Comparison of crystals of space group Cc that contain arsenic by transverse speed of sound, lattice parameter c, Poisson's ratio and longitudinal speed of sound

The 6 crystals of space group Cc that contain arsenic in the table were treated with MACE-MPA-0 in MACE, and their transverse speed of sound, lattice parameter c, Poisson's ratio and longitudinal speed of sound are given as calculated.

```
crystal	transverse speed of sound (km/s)	c (Å)	Poisson's ratio	longitudinal speed of sound (km/s)
Al3AsP2	3.9	6.81	0.3031	7.3
Nb2AsP	3.7	6.28	0.2785	6.7
AlGa2As3	2.7	7.80	0.3020	5.0
MgAgAsS3	1.9	7.83	0.3257	3.8
CuAgAsS3	1.8	7.40	0.3504	3.8
MnAgAsS3	1.7	7.84	0.3558	3.5
```

Crystals with a larger lattice parameter c tend to have a lower longitudinal speed of sound. The trend does not hold for Al3AsP2 relative to Nb2AsP. The lattice parameter c is larger for Al3AsP2 (6.81 Å) than for Nb2AsP (6.28 Å), while the longitudinal speed of sound is higher for Al3AsP2 (7.3 km/s) than for Nb2AsP (6.7 km/s). No crystal in the table exceeds MnAgAsS3 in lattice parameter c, at 7.84 Å, and none falls below Nb2AsP, at 6.28 Å. The 3 crystals that contain sulfur have a mean lattice parameter c of 7.69 Å, the others one of 6.96 Å.